Table of elastic constant C11 and formation energy for crystals that contain carbon

The elastic constant C11 and formation energy shown for these 13 crystals that contain carbon come from rVV10 calculations run in the unnamed code. These calculations say nothing about whether every crystal listed can be made, and some are known only on paper.

\begin{tabular}{lrrr}
\hline
crystal & structure & C11 (GPa) & formation energy (eV/atom) \\
\hline
GePbC2 & P-6m2 & 246.50 & 1.586 \\
Ti2Se2C & I4/mmm & 217.29 & -0.658 \\
Co2CCl2 & P-3m1 & 154.52 & -0.134 \\
ZnCN2 & R-3m & 143.48 & -0.092 \\
ZnCdC2N4 & R-3m & 109.67 & -0.030 \\
CuH12C4N20F2 & P4nc & 67.78 & -0.111 \\
CuH12C4N20Cl2 & P4nc & 35.49 & -0.030 \\
Se2C & Pa-3 & 13.24 & 0.671 \\
SeCO & R3m & 13.07 & -0.394 \\
CSO & R3m & 12.96 & -0.656 \\
TeCO & R3m & 12.66 & -0.185 \\
Se2C & rutile & 8.33 & 0.688 \\
CS2 & rutile & 7.87 & 0.143 \\
\hline
\end{tabular}

GePbC2 has the highest elastic constant C11 in the table (246.50 GPa). The lowest belongs to CS2 (7.87 GPa). The elastic constant C11 does not follow the formation energy in any clear way here.

With almost equal formation energy, -0.658 eV/atom for Ti2Se2C and -0.656 eV/atom for CSO, the two differ clearly in elastic constant C11: 217.29 GPa against 12.96 GPa. Averaged over the 3 crystals that contain oxygen, the elastic constant C11 is 12.90 GPa, against 100.42 GPa for the rest.